Computed density, transverse speed of sound and longitudinal speed of sound for a set of crystals that contain nickel

Using MACE 0.3.16 with MACE-MPA-0, we calculated the density, transverse speed of sound and longitudinal speed of sound of 12 crystals that contain nickel. The table summarizes the values. The mean atomic mass in the table is not a result of the calculations. It follows directly from the formula.

```
crystal       structure  mean atomic mass (u)  density (g/cm³)  transverse speed of sound (km/s)  longitudinal speed of sound (km/s)
Co6NiRu            Pmm2                    64            9.410                             3.221                                 6.0
Ni2SiGe          Pmc2_1                    55            7.037                             3.084                                 5.8
FeCoNi             Imm2                    58            8.522                             2.910                                 5.6
Al4Co3Ni4          P3m1                    47            6.455                             2.901                                 6.0
CoNiPt2Si4           Pm                    78            9.498                             2.886                                 5.4
MnNi2Pt            Cmmm                    92           11.748                             2.683                                 5.1
Ni3Pd2             C2/m                    78           10.061                             2.501                                 5.1
Fe2NiPt            P2/m                    91           11.777                             2.455                                 5.0
NiPtSiGe             Pm                    89           10.175                             2.431                                 4.8
MnFe5Co2NiPt         Pm                    71            9.623                             2.400                                 5.0
CoNi2Ge6           Immm                    68            7.184                             2.324                                 4.9
NiPd7B4              Cm                    71            9.203                             2.305                                 5.1
```

Taking the 5 crystals that contain platinum as one group, their mean longitudinal speed of sound is 5.1 km/s. The remaining crystals have a mean of 5.5 km/s. In most cases, a higher longitudinal speed of sound goes together with a higher transverse speed of sound. Comparing NiPd7B4 with NiPtSiGe shows an exception. The longitudinal speed of sound of NiPd7B4 is higher (5.1 km/s against 4.8 km/s), while its transverse speed of sound is lower (2.305 km/s against 2.431 km/s).